Calculated Young's modulus, Debye temperature, electronic permittivity and longitudinal speed of sound for crystals that contain zinc

For 11 crystals that contain zinc, I calculated the Young's modulus, Debye temperature, electronic permittivity and longitudinal speed of sound with PBEsol in VASP, and the results are in the table below.

| crystal | structure | Young's modulus (GPa) | elastic Debye temperature (K) | electronic relative permittivity | longitudinal speed of sound (km/s) |
|---|---|---|---|---|---|
| Zn2Al3GaO8 | R-3m | 252.0 | 688.42 | 3.63 | 8.1 |
| MgZnO2 | R-3m | 221.3 | 630.80 | 4.03 | 7.4 |
| MgZnTe2O8 | P2 | 179.7 | 512.95 | 4.56 | 6.3 |
| Ca2ZnO3 | P-3m1 | 128.0 | 478.77 | 4.31 | 6.7 |
| Ti2ZnCdO6 | R3 | 145.9 | 467.45 | 5.82 | 6.6 |
| Mg3Zn3W2N8 | Pm | 153.9 | 439.75 | 5.89 | 6.0 |
| MgZnO2 | Cmmm | 90.9 | 413.23 | 3.61 | 6.4 |
| Mg2ZnCdO4 | Amm2 | 76.9 | 352.17 | 3.91 | 5.8 |
| Hf2ZnCdO6 | R3 | 124.1 | 334.60 | 4.70 | 5.0 |
| Mg3ZnCd2Se3S3 | P31m | 47.7 | 243.63 | 5.57 | 4.5 |
| MgZnTe2 | R3m | 42.9 | 198.25 | 7.23 | 3.7 |

Crystals with a higher longitudinal speed of sound mostly have a higher Debye temperature as well, though not in every case. Against this, Ti2ZnCdO6 has a higher longitudinal speed of sound than MgZnTe2O8 (6.6 km/s against 6.3 km/s), while its Debye temperature is lower: 467.45 K against 512.95 K.

Of all the crystals here, Zn2Al3GaO8 has the highest longitudinal speed of sound (8.1 km/s) and MgZnTe2 the lowest (3.7 km/s). Taking the 8 crystals that contain oxygen, the mean longitudinal speed of sound is 6.5 km/s, against 4.7 km/s for the rest.